# The formation energy and volume per atom of crystals that contain antimony

Each of the 7 crystals that contain antimony in the table has its formation energy and volume per atom from a calculation with PBEsol+D3, run in SIESTA 5.4.2.

| crystal | formation energy (eV/atom) | volume per atom (Å³) |
|---|---|---|
| Sb4Te5S (Pm) | −0.1562 | 30.00 |
| In6Sb2As3P (Pmm2) | −0.1279 | 29.58 |
| GaInSbP (Ima2) | −0.1228 | 26.90 |
| GaSbTeSe2 (R3m) | −0.2770 | 24.68 |
| Al6Sb2As3P (Pmm2) | −0.3261 | 24.32 |
| Ga6Sb2As3P (Pmm2) | −0.2370 | 24.08 |
| K2BiSbO6 (R3) | −1.4422 | 16.44 |

As a rule, though not without exceptions, a higher formation energy goes with a larger volume per atom in this table. Compare GaInSbP with Sb4Te5S: a higher formation energy for GaInSbP (−0.1228 eV/atom against −0.1562 eV/atom) comes with a smaller volume per atom (26.90 Å³ against 30.00 Å³). A mean formation energy of −0.2034 eV/atom holds for the 4 crystals that contain phosphorus, against −0.6251 eV/atom for the rest.